Calculated shear modulus and mean nearest-neighbour distance of 17 crystals that contain phosphorus (PET-OMAD-S, UPET). The mean atomic mass column comes from the formula alone.

```
crystal	structure	mean atomic mass (u)	shear modulus (GPa)	mean nearest-neighbour distance (Å)
AlB3P4	P-43m	22.9	88	2.050
AlGaPN	Cm	35.4	59	2.053
Al3BP4	P-43m	27.0	51	2.158
In6PN5	P31m	65.8	45	2.188
Ta3Nb3PN5	C2	76.9	171	2.203
Zr6PC2N	R3	61.6	87	2.303
Al2Ga3As2P3	Cm	50.6	41	2.377
Ga3In2P5	Imm2	59.4	37	2.389
AlIn3Sb2PN	Pmm2	82.5	15	2.417
MoP	WC type	63.5	112	2.439
Ca2ZnP2	I4/mmm	41.5	16	2.451
P2Se	I4_1/amd	47.0	60	2.465
Al3In3As5P	P3m1	69.2	29	2.491
In6SbP5	Cm	80.5	27	2.565
Sr3Zn6Sb3As2P	P31m	80.1	21	2.660
GaIn4Sb4P	Imm2	104.7	20	2.662
Mg4PI5	P-62m	76.3	7	2.673
```

- The shear modulus ranges from 7 GPa for Mg4PI5 to 171 GPa for Ta3Nb3PN5.
- Where the mean nearest-neighbour distance is larger, the shear modulus is mostly lower.
- Compared with In6PN5, MoP has the larger mean nearest-neighbour distance (2.439 Å against 2.188 Å), yet its shear modulus of 112 GPa is higher than the 45 GPa of In6PN5.
- In6PN5 and Ta3Nb3PN5 have nearly the same mean nearest-neighbour distance (2.188 Å and 2.203 Å) but a clearly different shear modulus (45 GPa and 171 GPa).